# Calculated density of states near the Fermi level and maximum atomic spin moment of films with (110) faces

For this report I calculated the density of states near the Fermi level and maximum atomic spin moment of 15 films with (110) faces, using PBE in SIESTA 5.4.2, and the results are gathered in the table below. All structures had first been relaxed with PBEsol, and these relaxed structures were then used for the calculations.

| crystal | crystal structure | film | DOS within 0.2 eV of the Fermi level (states/eV per atom) | max. spin moment of an atom (μB) |
|---|---|---|---|---|
| MnNi(110) | CsCl type | 12.2 Å | 0.582 | 3.746 |
| NiCuO4(110) | Imma | 7.9 Å | 0.631 | 0.324 |
| Fe2CoPd(110) | P4/mmm | 5.7 Å | 0.641 | 3.086 |
| ZnFeNi2(110) | Pmmm | 8.1 Å | 0.698 | 2.873 |
| Mn2ZnAl(110) | P4/mmm | 5.7 Å | 0.788 | 3.187 |
| MnZn(110) | CsCl type | 8.3 Å | 0.874 | 3.454 |
| MnCoNiPd(110) | Pmm2 | 6.3 Å | 0.892 | 3.961 |
| AlFe(110) | CsCl type | 8.0 Å | 0.903 | 2.161 |
| Co3Pd(110) | Pmmm | 8.3 Å | 0.975 | 1.847 |
| Mn2AuIr(110) | P4/mmm | 7.9 Å | 0.988 | 4.189 |
| Fe2Co3Ni(110) | Pmm2 | 8.1 Å | 1.081 | 2.854 |
| FeCoNi(110) | I4mm | 8.7 Å | 1.090 | 3.013 |
| Mn2RuSi(110) | F-43m | 4.0 Å | 1.092 | 3.500 |
| CoNiPd(110) | I4mm | 3.7 Å | 1.343 | 2.005 |
| Ni(110) | fcc | 3.7 Å | 1.797 | 0.818 |

Looking at the maximum atomic spin moment, the two ends of the range are Mn2AuIr(110) at 4.189 μB and NiCuO4(110) at 0.324 μB. Knowing the maximum atomic spin moment of a crystal in this table does not say much about its density of states near the Fermi level. For the 6 crystals that contain manganese, the average maximum atomic spin moment comes to 3.673 μB, against 2.109 μB for the remaining crystals.